## Table of mean nearest-neighbour distance and density for crystals that contain cobalt

For 8 crystals that contain cobalt, the mean nearest-neighbour distance and density were calculated with PBEsol using VASP, and the results are given below. The mean atomic mass requires no calculation beyond the formula itself. These calculations do not show whether all of these crystals can be made, and some exist only on paper.

| crystal | mean nearest-neighbour distance (Å) | mean atomic mass (u) | density (g/cm³) |
|---|---|---|---|
| MnCo2WP2 (Pmn2_1) | 2.2617 | 69.8 | 10.161 |
| FeCoNi2 (Heusler) | 2.4087 | 58.0 | 8.959 |
| ZrCo6Ge5Sn (P-6m2) | 2.4467 | 71.3 | 8.948 |
| MnCoBi (Pnma) | 2.5304 | 107.6 | 10.645 |
| Nb2CoCu (Pm) | 2.5796 | 77.1 | 9.130 |
| CoAg (NiAs type) | 2.6695 | 83.4 | 10.065 |
| Zr4In5Co2 (P2/m) | 2.6879 | 96.1 | 8.106 |
| La2MnCoPb2 (P-4m2) | 2.8668 | 134.3 | 8.975 |

The mean atomic mass generally follows the mean nearest-neighbour distance: a larger mean nearest-neighbour distance mostly comes with a higher mean atomic mass. Compare CoAg and MnCoBi: the mean nearest-neighbour distance is 2.6695 Å for CoAg and 2.5304 Å for MnCoBi, yet the mean atomic mass of CoAg, 83.4 u, is lower than that of MnCoBi, 107.6 u. The largest mean nearest-neighbour distance in the table belongs to La2MnCoPb2 (2.8668 Å), the smallest to MnCo2WP2 (2.2617 Å).